Below are maximum atomic spin moment and mean nearest-neighbour distance for 9 crystals that contain vanadium. All values come from WC calculations run in SIESTA 5.4.2.

| crystal | structure | max. spin moment of an atom (μB) | mean nearest-neighbour distance (Å) |
|---|---|---|---|
| HfVO4 | Pc | 0.992 | 1.8987 |
| TiNbV2O8 | Pm | 1.374 | 1.9220 |
| VPt | CsCl type | 1.831 | 2.6795 |
| VTeF2 | P4/mmm | 1.559 | 2.0924 |
| VSe | Cmcm | 2.252 | 2.5829 |
| Nb3VO8 | C222 | 0.877 | 1.9675 |
| VO2 | rutile | 1.011 | 1.9104 |
| Zr2HfVS8 | C222 | 1.226 | 2.4383 |
| Hf3VO8 | Cmmm | 0.985 | 1.9945 |

For most crystals, the larger the maximum atomic spin moment, the larger the mean nearest-neighbour distance. Compare HfVO4 and Nb3VO8. With 0.992 μB, the maximum atomic spin moment of HfVO4 is larger than the 0.877 μB of Nb3VO8, yet its mean nearest-neighbour distance, 1.8987 Å, is smaller than 1.9675 Å. Crystals that contain oxygen, 5 in number, average 1.048 μB in maximum atomic spin moment, compared with 1.717 μB for the rest.